**Computed electronic permittivity, minimum direct gap, maximum zone-centre phonon frequency without LO shift and isotopically pure lattice thermal conductivity at 300 K of crystals that contain phosphorus**

Calculations with PBEsol in VASP 6.6.1 supplied the electronic permittivity, minimum direct gap, maximum zone-centre phonon frequency without LO shift and isotopically pure lattice thermal conductivity at 300 K of the 9 crystals that contain phosphorus shown in the table.

```
crystal,structure,electronic relative permittivity,minimum direct gap (eV),"max. phonon at Γ, no LO shift (cm⁻¹)","lattice thermal conductivity at 300 K, single isotopes (W/(m K))"
B3PN2,I-4m2,8.1,1.458,1035,217.2
AlGa2InP4,P-4m2,10.2,1.350,437,32.2
AlInP2,Pmn2_1,9.5,1.457,425,26.3
BPS4,I-4,6.6,2.285,673,16.6
NaPN2,I-42d,4.1,4.783,1085,16.3
LiMgP,half-Heusler,7.0,2.435,348,11.4
SrMg2AsP,P3m1,8.4,1.846,294,6.1
LiZnPS4,I-4,5.0,3.014,543,3.9
NaLi2P,Heusler,6.9,2.376,350,2.7
```

The electronic permittivity is highest for AlGa2InP4, with 10.2, and lowest for NaPN2, with 4.1. In most pairs of crystals, the one whose electronic permittivity is higher has the smaller minimum direct gap. LiMgP has a higher electronic permittivity than BPS4 (7.0 against 6.6), yet its minimum direct gap is larger, at 2.435 eV against 2.285 eV.